Below are 11 crystals of space group R-3 with their minimum direct gap, lattice parameter a and minimum optical phonon frequency. All values are calculated, with r2SCAN+rVV10 in the unnamed code.

```
crystal    minimum direct gap (eV)   a (Å)  min. optical phonon at Γ (cm⁻¹)
MgSiO3                         7.2  4.7236                           293.47
ScInO3                         4.1  5.4086                           144.79
GaInO3                         2.6  5.2160                           138.42
Li2NbBiO6                      2.2  5.1917                           119.32
ScCl3                          4.3  6.3459                            85.96
La2SnPbO6                      3.1  6.1575                            82.85
La2HfPbO6                      2.8  6.1620                            71.83
La2ZrPbO6                      2.8  6.1730                            70.66
La2TiPbO6                      2.4  6.0688                            60.10
Ba2LaTaO6                      4.3  6.1394                            33.84
Ba2TaBiO6                      2.9  6.0767                            24.28
```

Knowing the minimum optical phonon frequency of a crystal in this table tells little about its minimum direct gap. Of the crystals listed, MgSiO3 has the largest minimum direct gap (7.2 eV) and Li2NbBiO6 the smallest minimum direct gap (2.2 eV).